## Crystals that contain indium: band gap, maximum zone-centre phonon frequency without LO shift, volume per atom and minimum optical phonon frequency

This entry covers 8 crystals that contain indium. Their band gap, maximum zone-centre phonon frequency without LO shift, volume per atom and minimum optical phonon frequency were calculated with revPBE+D3(BJ), using SIESTA.

<table>
<tr><th>crystal</th><th>band gap (eV)</th><th>max. phonon at Γ, no LO shift (cm⁻¹)</th><th>volume per atom (Å³)</th><th>min. optical phonon at Γ (cm⁻¹)</th></tr>
<tr><td>In3SbP2 (P3m1)</td><td>0.00</td><td>321.9</td><td>28.537</td><td>30.6</td></tr>
<tr><td>GaInSb2 (R3m)</td><td>0.00</td><td>215.4</td><td>32.063</td><td>33.7</td></tr>
<tr><td>In3SbAsP (Imm2)</td><td>0.00</td><td>297.5</td><td>29.537</td><td>37.5</td></tr>
<tr><td>InSe (C2/m)</td><td>0.19</td><td>216.6</td><td>25.334</td><td>40.2</td></tr>
<tr><td>GaInAs2 (R3m)</td><td>0.00</td><td>255.3</td><td>26.012</td><td>44.4</td></tr>
<tr><td>GaInP2 (R3m)</td><td>0.89</td><td>363.9</td><td>22.881</td><td>58.4</td></tr>
<tr><td>GaInN2 (R3m)</td><td>0.25</td><td>639.8</td><td>13.781</td><td>96.1</td></tr>
<tr><td>NaInSe2 (R-3m)</td><td>1.16</td><td>217.1</td><td>23.600</td><td>102.2</td></tr>
</table>

Where the minimum optical phonon frequency is higher, the band gap is mostly larger too. Compare GaInAs2 with InSe. The minimum optical phonon frequency of GaInAs2 is higher, at 44.4 cm⁻¹ versus 40.2 cm⁻¹. Its band gap, at 0.00 eV versus 0.19 eV, is smaller all the same. The 3 crystals that contain antimony have a mean band gap of 0.00 eV. The others have a mean of 0.50 eV. With revPBE+D3(BJ), calculated band gaps usually fall short of measured ones.